# Density of states near the Fermi level and outward shift of the neighbours across a set of point defects in crystals that contain tin

Here are the density of states near the Fermi level and outward shift of the neighbours I got for 11 point defects in crystals that contain tin. All values were calculated in GPAW with PBE.

```json
[
  {"crystal": "Ge2Sn", "crystal structure": "P3m1", "defect": "Ge-on-Sn antisite (site 3 of 4), cell of 36 atoms", "DOS within 0.4 eV of the Fermi level (states/eV per atom)": 0.13, "mean outward shift of neighbours (Å)": -0.1},
  {"crystal": "Si4GeSnC4", "crystal structure": "P3m1", "defect": "Si vacancy (site 3 of 4), cell of 29 atoms", "DOS within 0.4 eV of the Fermi level (states/eV per atom)": 0.24, "mean outward shift of neighbours (Å)": 0.3},
  {"crystal": "Si4GeSn2C5", "crystal structure": "P3m1", "defect": "Si vacancy (site 1 of 4), cell of 35 atoms", "DOS within 0.4 eV of the Fermi level (states/eV per atom)": 0.11, "mean outward shift of neighbours (Å)": 0.1},
  {"crystal": "Ti2SnC", "crystal structure": "P6_3/mmc", "defect": "Ti-on-Sn antisite, cell of 32 atoms", "DOS within 0.4 eV of the Fermi level (states/eV per atom)": 0.58, "mean outward shift of neighbours (Å)": 0.0},
  {"crystal": "LiScSn", "crystal structure": "half-Heusler", "defect": "Sc-on-Sn antisite, cell of 24 atoms", "DOS within 0.4 eV of the Fermi level (states/eV per atom)": 0.59, "mean outward shift of neighbours (Å)": 0.1},
  {"crystal": "Si6SnC", "crystal structure": "R3m", "defect": "Si vacancy (next to 3 Si and 1 Sn), cell of 31 atoms", "DOS within 0.4 eV of the Fermi level (states/eV per atom)": 0.24, "mean outward shift of neighbours (Å)": -0.3},
  {"crystal": "SnGeSiC", "crystal structure": "R3m", "defect": "Ge-on-Si antisite, −2% biaxial strain in the (0001) plane, cell of 28 atoms", "DOS within 0.4 eV of the Fermi level (states/eV per atom)": 0.08, "mean outward shift of neighbours (Å)": 0.1},
  {"crystal": "Ge3Sn", "crystal structure": "P-4m2", "defect": "Sn vacancy, cell of 31 atoms", "DOS within 0.4 eV of the Fermi level (states/eV per atom)": 0.25, "mean outward shift of neighbours (Å)": -0.4},
  {"crystal": "Mg2Sn", "crystal structure": "antifluorite", "defect": "Mg vacancy, cell of 23 atoms", "DOS within 0.4 eV of the Fermi level (states/eV per atom)": 0.25, "mean outward shift of neighbours (Å)": 0.0},
  {"crystal": "Ge2SnPb2C", "crystal structure": "P3m1", "defect": "Ge-on-Sn antisite, cell of 24 atoms", "DOS within 0.4 eV of the Fermi level (states/eV per atom)": 0.24, "mean outward shift of neighbours (Å)": -0.1},
  {"crystal": "Si2Ge3Sn", "crystal structure": "P3m1", "defect": "Ge-on-Sn antisite, cell of 24 atoms", "DOS within 0.4 eV of the Fermi level (states/eV per atom)": 0.07, "mean outward shift of neighbours (Å)": -0.1}
]
```

Plotting the outward shift of the neighbours against the density of states near the Fermi level for these crystals gave no clear pattern.